### Computed substitution energy, distance to the site's neighbours and change in volume per atom for hafnium-doped crystals

For 9 hafnium-doped crystals, substitution energy, distance to the site's neighbours and change in volume per atom were calculated with r2SCAN, using the unnamed code. The results are tabulated below.

| crystal | crystal structure | defect | substitution energy (eV) | mean distance to neighbours (Å) | change in volume (%) |
|---|---|---|---|---|---|
| MoP | WC type | Hf-doped, cell of 36 atoms | -0.708 | 2.524 | 1.230 |
| TiAg | P4/nmm | Hf-doped, cell of 32 atoms | 0.089 | 2.918 | 0.995 |
| YC2 | I4/mmm | Hf-doped, cell of 24 atoms | 1.202 | 2.512 | -3.118 |
| ZrN | rock salt | Hf-doped, cell of 32 atoms | 0.072 | 2.251 | -0.219 |
| TiAl | P4/mmm | Hf-doped, cell of 32 atoms | 0.217 | 2.876 | 1.055 |
| Pa3Sb4 | I-43d | Hf-doped, cell of 28 atoms | 0.697 | 3.091 | -1.067 |
| TiTaSi2 | P-6m2 | Hf-doped, cell of 36 atoms | -0.099 | 2.843 | 0.673 |
| ZrOs2 | P6_3/mmc | Hf-doped, cell of 36 atoms | 0.010 | 3.083 | -0.107 |
| TiO2 | I4/m | Hf-doped, cell of 36 atoms | -0.904 | 1.983 | 1.906 |

A higher substitution energy generally goes with a smaller change in volume per atom, though not in every case. The tendency does not hold for Hf-doped TiAl and Hf-doped ZrOs2. Despite a higher substitution energy (0.217 eV against 0.010 eV), Hf-doped TiAl has a larger change in volume per atom, 1.055 % against -0.107 %. Hf-doped YC2 has the highest substitution energy, 1.202 eV. Hf-doped TiO2 has the lowest, -0.904 eV.

Defects here carry no charge. Energies are given for atoms exchanged with the pure elements.